The calculations used PBEsol+D3(BJ) in VASP and cover 6 elemental crystals. For each, the table gives the volume per atom and density.

```
crystal	structure	volume per atom (Å³)	density (g/cm³)
Bi	R-3m	32.5	10.66
Sb	hcp	24.7	8.17
Ag	P6_3/mmc	15.9	11.27
I	Fmmm	34.1	6.19
Na	I4/mmm	32.7	1.17
Mo	P6/mmm	15.9	10.05
```

The volume per atom mostly decreases as the density increases, so a higher density usually means a smaller volume per atom. Bi and Sb run against this tendency. Bi has the higher density of the two (10.66 g/cm³ against 8.17 g/cm³), yet its volume per atom is larger (32.5 Å³ against 24.7 Å³). The higher density of Bi relative to Sb arises despite its larger volume per atom. It follows from the heavier atoms of Bi. Their mean mass is 209.0 u, compared with 121.8 u for Sb. As density equals mean atomic mass over volume per atom, this explains the result. Ag shows the highest density, 11.27 g/cm³. At the other end, Na has the lowest density, 1.17 g/cm³.